### Summary of band gap and mean nearest-neighbour distance in crystals that contain rubidium

For 8 crystals that contain rubidium, band gap and mean nearest-neighbour distance were calculated with PBE in the unnamed code and are tabulated below.

```
crystal             band gap (eV)  mean nearest-neighbour distance (Å)
RbBH4 (F-43m)                 6.1                                1.523
Rb2Sn2O3 (R-3m)               1.2                                2.378
Rb4Ni3Pd3S8 (C2)              0.9                                2.534
RbAu (CsCl type)              0.4                                3.632
Rb3Ag3Bi2 (P-6m2)             0.0                                3.208
RbZn4As3 (P4/mmm)             0.0                                2.691
Rb6BiAs (P4/mmm)              0.0                                3.824
Rb4Cd2CS2 (P4/mmm)            0.0                                3.000
```

Broadly, a crystal with a larger band gap has a smaller mean nearest-neighbour distance. One case against the tendency is RbAu versus RbZn4As3: band gap 0.4 eV against 0.0 eV, but mean nearest-neighbour distance 3.632 Å against 2.691 Å, so the mean nearest-neighbour distance of RbAu is larger.